A look at band gap and effective hole mass in crystals that contain cadmium

Using VASP and PBE+D3(BJ)+U, we calculated the band gap and effective hole mass for 6 crystals that contain cadmium, and the table shows the results. Unlike the other properties, the mean atomic mass needs no calculation beyond simple arithmetic, since it comes straight from the formula.

| crystal | band gap (eV) | mean atomic mass (u) | hole mass (mₑ) |
|---|---|---|---|
| Li4ZnCd3As4 (P-43m) | 0.374 | 61 | 0.10 |
| MgZn3Cd2Se3S3 (P31m) | 1.134 | 65 | 0.40 |
| MgZn3Cd2Se6 (P31m) | 1.240 | 77 | 0.33 |
| Mg2Zn3CdSe3S3 (P31m) | 1.531 | 58 | 0.49 |
| Mg2Zn3CdSe6 (P31m) | 1.611 | 69 | 0.38 |
| MgZn2CdS4 (P3m1) | 1.899 | 49 | 0.60 |

Here effective hole mass and band gap go hand in hand. Where the effective hole mass is larger, the band gap is usually larger too. Compare MgZn3Cd2Se3S3 with MgZn3Cd2Se6. MgZn3Cd2Se3S3 has a larger effective hole mass, 0.40 mₑ against 0.33 mₑ, and still its band gap, at 1.134 eV, is smaller than that of MgZn3Cd2Se6, at 1.240 eV.